The table below lists the volume per atom and density of states near the Fermi level of 10 crystals that contain platinum, all calculated with HSE06 in the unnamed plane-wave code.

| crystal | volume per atom (Å³) | DOS within 0.2 eV of the Fermi level (states/eV per atom) |
|---|---|---|
| Sr2HgPt (R3m) | 36.80 | 0.508 |
| Sr2ZnPt (R3m) | 33.65 | 0.455 |
| ScAu7Pt (Imm2) | 17.45 | 0.313 |
| PtSiGe (half-Heusler) | 16.91 | 0.317 |
| AuPt2 (I4/mmm) | 15.90 | 0.863 |
| NbAl5Pt2 (I4/mmm) | 15.31 | 0.360 |
| Pt2Mo (I4/mmm) | 15.25 | 0.303 |
| Pt2WMo (P4/mmm) | 15.05 | 0.553 |
| Pd5Pt3 (R-3m) | 14.90 | 1.397 |
| Al2Ni5Pt (I4/mmm) | 11.88 | 0.176 |

No crystal in the table exceeds Sr2HgPt in volume per atom (36.80 Å³), and none falls below Al2Ni5Pt (11.88 Å³). We looked for a link between the volume per atom and the density of states near the Fermi level in this table and found none that is clear. Although Pt2WMo and Pd5Pt3 agree closely in volume per atom (15.05 Å³ and 14.90 Å³), the density of states near the Fermi level of Pt2WMo is 0.553 states/eV per atom and that of Pd5Pt3 is 1.397 states/eV per atom.